Degree of spin polarisation near the Fermi level, net spin moment per atom and density of states near the Fermi level in crystals of space group P4/mmm

None of the numbers in this table were measured. They are the degree of spin polarisation near the Fermi level, net spin moment per atom and density of states near the Fermi level of 6 crystals of space group P4/mmm, computed with MS2 in GPAW 26.7.0. The crystal structures used here had been relaxed beforehand with a different method, PBE. One column is different in kind: the mean atomic mass is simply worked out from the formula of each crystal.

```
crystal    degree of spin polarisation (%)  net moment per atom (μB)  DOS within 0.2 eV of the Fermi level (states/eV per atom)  mean atomic mass (u)
Al2CoCu                                 10                       0.2                                                        0.3                 44.11
NaLaRu2O6                                9                       0.4                                                        0.4                 46.00
KLaRu2O6                                 6                       0.3                                                        0.5                 47.61
Co2AgIr                                 46                       1.3                                                        0.7                104.49
NiAu                                    61                       0.4                                                        0.8                127.83
Ti2AlCo                                 13                       0.2                                                        0.9                 45.41
```

There is a general tendency in the table for a higher mean atomic mass to go along with a larger net spin moment per atom. The tendency does not hold everywhere. Compared with NaLaRu2O6, KLaRu2O6 has a higher mean atomic mass (47.61 u against 46.00 u) but a smaller net spin moment per atom (0.3 μB against 0.4 μB).